# Table of volume per atom, density, maximum zone-centre phonon frequency without LO shift and minimum optical phonon frequency for crystals of space group P4/mmm that contain aluminium

Listed here are 13 crystals of space group P4/mmm that contain aluminium with their volume per atom, density, maximum zone-centre phonon frequency without LO shift and minimum optical phonon frequency. The values come from calculations with SevenNet-l3i5, run in SevenNet 0.13.0.

| crystal | volume per atom (Å³) | density (g/cm³) | max. phonon at Γ, no LO shift (cm⁻¹) | min. optical phonon at Γ (cm⁻¹) |
|---|---|---|---|---|
| YScAl2O6 | 10.0 | 4.724 | 818.4 | -300.50 |
| AlRuBi2O6 | 11.8 | 9.046 | 772.3 | -164.28 |
| TiAlCo2 | 12.5 | 6.420 | 293.8 | 148.32 |
| Al4CuIr | 17.0 | 5.913 | 398.4 | -41.27 |
| TaAl2Cu | 14.8 | 8.345 | 366.0 | 81.75 |
| VAl | 14.3 | 4.521 | 307.3 | 236.30 |
| Al8CoNi3 | 15.1 | 4.143 | 333.1 | 68.87 |
| LaAl2FeO6 | 10.3 | 5.534 | 919.1 | -359.72 |
| La2YAlO6 | 13.7 | 5.950 | 816.1 | -258.90 |
| Sc2AlRuO6 | 10.6 | 4.907 | 956.3 | -307.70 |
| Al2PtRh | 14.2 | 10.308 | 381.5 | 64.75 |
| Al2CoAg | 14.1 | 6.519 | 341.8 | 55.59 |
| NbAl | 16.8 | 5.908 | 256.2 | 254.83 |

In most cases, a crystal whose maximum zone-centre phonon frequency without LO shift is higher has a lower minimum optical phonon frequency. Against the trend, TaAl2Cu combines a higher maximum zone-centre phonon frequency without LO shift than Al8CoNi3 (366.0 cm⁻¹ versus 333.1 cm⁻¹) with a higher minimum optical phonon frequency (81.75 cm⁻¹ versus 68.87 cm⁻¹). Sc2AlRuO6 shows the highest maximum zone-centre phonon frequency without LO shift in the table (956.3 cm⁻¹), while NbAl shows the lowest (256.2 cm⁻¹). In the phonon table, a negative frequency denotes an imaginary mode. Such a mode shows that the structure is not stable in this form.